The table lists the minimum optical phonon frequency and Poisson's ratio of 10 crystals of four elements, all calculated with SevenNet-l3i5 in SevenNet.

```
crystal     structure  min. optical phonon at Γ (cm⁻¹)  Poisson's ratio
ScAlInN3         C2/m                           -183.4           0.2950
Na3CaLaSe4      P-43m                             52.4           0.3729
ZrNbCN           P3m1                            184.4           0.2868
Ge5Te3SeS          Cm                             37.0           0.3016
AlIn2SbAs2       Imm2                             43.4           0.3194
ZnAl4SnO8        C2/m                           -143.1           0.3298
Al2Ga3InP6         Pm                             64.0           0.2707
Zn3CdHgSe5       Imm2                             27.7           0.3453
Lu2YAlN4          R3m                             81.3           0.2826
HfTiCr2N2          Pm                             92.0           0.3538
```

Ordering the crystals by minimum optical phonon frequency does not bring the Poisson's ratio into any recognisable order. Na3CaLaSe4 shows the highest Poisson's ratio in the table (0.3729), Al2Ga3InP6 the lowest (0.2707). A mean Poisson's ratio of 0.3399 is found for the 3 crystals that contain selenium, and of 0.3054 for the rest. In the phonon table, imaginary frequencies are recorded as negative values. Where such a value occurs, the structure is not stable in the form given.